We calculated the density and mean nearest-neighbour distance of 11 crystals with the fcc structure with MACE-MPA-0 in MACE 0.3.16. The table collects the results.

| crystal | density (g/cm³) | mean nearest-neighbour distance (Å) |
|---|---|---|
| Na | 1.04 | 3.7250 |
| Y | 4.55 | 3.5788 |
| Hg | 11.12 | 3.4862 |
| In | 7.01 | 3.3761 |
| Sb | 7.45 | 3.3727 |
| Cd | 8.25 | 3.1750 |
| Ta | 16.14 | 2.9747 |
| W | 18.12 | 2.8775 |
| Ir | 22.26 | 2.7271 |
| Ru | 11.96 | 2.7075 |
| Mn | 8.09 | 2.5175 |

Of all entries, Na has the largest mean nearest-neighbour distance and Mn the smallest mean nearest-neighbour distance, with 3.7250 Å and 2.5175 Å. The crystals with a higher density mostly have a smaller mean nearest-neighbour distance. Compared with Mn, Ta has the higher density (16.14 g/cm³ against 8.09 g/cm³), yet its mean nearest-neighbour distance is larger, at 2.9747 Å against 2.5175 Å. With almost equal density (8.25 g/cm³ vs. 8.09 g/cm³), Cd and Mn still differ clearly in mean nearest-neighbour distance (3.1750 Å vs. 2.5175 Å).